**Calculated density, basal-plane Drude plasma energy and volume per atom of crystals that contain hafnium**

The table lists the density, basal-plane Drude plasma energy and volume per atom of 11 crystals that contain hafnium. All values were calculated with PBEsol in VASP.

| crystal | structure | density (g/cm³) | basal-plane Drude plasma energy (eV) | volume per atom (Å³) |
|---|---|---|---|---|
| Hf2Ge | I4/mcm | 12.695 | 2.90 | 18.731 |
| Hf2S | P6_3/mmc | 11.459 | 3.13 | 18.793 |
| Hf2Al3Rh | R-3m | 9.117 | 3.39 | 16.418 |
| HfCrC | P3m1 | 10.705 | 3.58 | 12.539 |
| LiHf2 | I4/mmm | 9.904 | 3.93 | 20.340 |
| HfFeCoNi | P4mm | 11.225 | 4.13 | 13.017 |
| HfTiN2 | R3m | 8.073 | 4.53 | 13.080 |
| HfNbN | P4/nmm | 11.515 | 5.15 | 13.719 |
| HfSiCN | R3m | 9.737 | 5.66 | 9.916 |
| HfV2WN2 | P4mm | 11.852 | 6.33 | 11.494 |
| Hf2TiCN2 | I4/mmm | 11.189 | 7.24 | 11.004 |

The volume per atom and the basal-plane Drude plasma energy tend to move in opposite directions. There may be exceptions. Compare HfNbN with HfCrC. HfNbN has a volume per atom of 13.719 Å³, HfCrC one of 12.539 Å³. Still, HfNbN has a higher basal-plane Drude plasma energy, with 5.15 eV against 3.58 eV. Split the table into two groups. The 5 crystals that contain nitrogen have a mean basal-plane Drude plasma energy of 5.78 eV. The rest have a mean of 3.51 eV. No crystal in the table has a basal-plane Drude plasma energy above that of Hf2TiCN2, which is 7.24 eV. No crystal has one below that of Hf2Ge, which is 2.90 eV.